For 18 films with (110) faces, we calculated net spin moment per atom and work function with PBE, using VASP. The results are given in the following table. The crystal structures used here had been relaxed beforehand with PBEsol.

```
crystal          crystal structure                     film  net moment per atom (μB)  work function (eV)
CoPt(110)                   P4/mmm                    9.4 Å                      1.15                 5.1
Fe3Co5Pd2(110)                   –  10 Å, Pd at the surface                      1.73                 5.0
ZnAlGa2Co4(110)                  –   8 Å, Zn at the surface                      0.10                 4.8
NiCu(110)                   P4/mmm                    7.0 Å                      0.28                 4.8
BeCoNiGe(110)                F-43m                    3.9 Å                      0.00                 4.7
Fe2Ni2Ru(110)                    –   8 Å, Ru at the surface                      1.45                 4.7
Al2CoAg(110)                P4/mmm                    8.0 Å                      0.02                 4.7
AlFeCoNi(110)                 P4mm                    8.1 Å                      1.07                 4.7
Al2Fe3Co5(110)                   –  10 Å, Al at the surface                      1.43                 4.7
Al2CoCu(110)                P4/mmm                    4.0 Å                      0.16                 4.7
CrFeNiCu(110)                 P4mm                    3.4 Å                      0.81                 4.5
MnPtAs(110)           half-Heusler                    8.4 Å                      1.33                 4.5
Fe3NiB2(110)                  Fmm2                    7.2 Å                      1.08                 4.4
MnNi2Sn(110)               Heusler                    8.4 Å                      1.08                 4.4
Fe3Ni2(110)                      –   8 Å, Fe at the surface                      1.90                 4.4
TiAu(110)                        –   7 Å, Au at the surface                      0.45                 4.0
Ti5Al3Rh2(110)                   –  10 Å, Rh at the surface                      0.27                 3.9
ZrCrN2(110)                 P4/mmm                    8.8 Å                      0.73                 2.8
```

Among these crystals, Fe3Ni2(110) has the largest net spin moment per atom (1.90 μB), while BeCoNiGe(110) has the smallest (0.00 μB). The work function does not follow the net spin moment per atom in any evident way for this set of crystals. The 7 crystals that contain iron have a mean net spin moment per atom of 1.35 μB, the others one of 0.51 μB.